For 17 crystals of three elements, transverse speed of sound and bulk modulus were calculated with Stillinger-Weber in LAMMPS and are tabulated below.

| crystal | transverse speed of sound (km/s) | bulk modulus (GPa) |
|---|---|---|
| Zn5Se2S3 (I-4m2) | 2.5 | 79.0 |
| Zn2TeSe (Pm) | 2.4 | 74.8 |
| Zn2TeSe (Pmc2_1) | 2.4 | 74.3 |
| Zn6Se5S (Cm) | 2.4 | 70.2 |
| CdHg2S3 (Cmc2_1) | 2.1 | 65.9 |
| Hg7SeS6 (Imm2) | 1.7 | 65.7 |
| Zn4Te3Se (Amm2) | 2.2 | 65.5 |
| Hg4TeS3 (P3m1) | 1.6 | 59.5 |
| Hg4Se3S (Pm) | 1.6 | 55.4 |
| ZnCd7Se8 (P3m1) | 2.3 | 55.1 |
| Zn5Cd2Te7 (R3m) | 1.9 | 50.0 |
| Hg4TeSe3 (Cm) | 1.4 | 48.7 |
| HgZnTe2 (P6_3mc) | 1.6 | 48.0 |
| Hg7Te5S2 (Cm) | 1.4 | 47.8 |
| ZnCd2Te3 (Cm) | 1.9 | 46.4 |
| Cd4Te3Se (P-4m2) | 1.9 | 45.1 |
| Hg3Te2Se (P3m1) | 1.4 | 45.1 |

Hg4Se3S and ZnCd7Se8 match closely in bulk modulus, at 55.4 GPa and 55.1 GPa, yet their transverse speeds of sound are 1.6 km/s and 2.3 km/s. Bulk modulus and transverse speed of sound tend to increase together across the table. One departure: Hg4TeSe3 exceeds Cd4Te3Se in bulk modulus (48.7 GPa against 45.1 GPa), while its transverse speed of sound of 1.4 km/s is lower than the 1.9 km/s of Cd4Te3Se. A further exception is Hg7SeS6: its bulk modulus is higher than that of ZnCd7Se8 (65.7 GPa vs. 55.1 GPa), yet its transverse speed of sound is lower (1.7 km/s vs. 2.3 km/s).